# Calculated bulk modulus, transverse speed of sound, elastic constant C13 and elastic constant C33 of crystals of two elements

The following table summarizes the bulk modulus, transverse speed of sound, elastic constant C13 and elastic constant C33 of 13 crystals of two elements, as calculated with tblite at the GFN1-xTB level.

| crystal | structure | bulk modulus (GPa) | transverse speed of sound (km/s) | C13 (GPa) | C33 (GPa) |
|---|---|---|---|---|---|
| SiSn5 | P-3m1 | 58 | 1.70 | 36 | 100 |
| SiSn | P-3m1 | 56 | 1.84 | 42 | 119 |
| SiC2 | P3m1 | 254 | 7.09 | 143 | 621 |
| Ge4Sn | I-4m2 | 68 | 2.31 | 53 | 96 |
| SiGe2 | P3m1 | 74 | 3.00 | 43 | 133 |
| Ge7C5 | R3 | 121 | 3.67 | 48 | 289 |
| SiSn4 | R-3m | 58 | 1.15 | 43 | 85 |
| Ge3C | P-4m2 | 96 | 2.99 | 67 | 152 |
| GeSn | P-3m1 | 55 | 1.52 | 38 | 112 |
| BP | wurtzite | 163 | 6.88 | 43 | 417 |
| Si3Sn | R-3m | 82 | 3.05 | 53 | 132 |
| SiC7 | P3m1 | 398 | 9.64 | 153 | 1012 |
| SiGe | P-3m1 | 78 | 3.22 | 41 | 154 |

On the whole, crystals with a higher bulk modulus are found to have a higher transverse speed of sound. An exception is found for Ge3C and SiGe. The bulk modulus of Ge3C is higher (96 GPa against 78 GPa), yet its transverse speed of sound is lower (2.99 km/s against 3.22 km/s).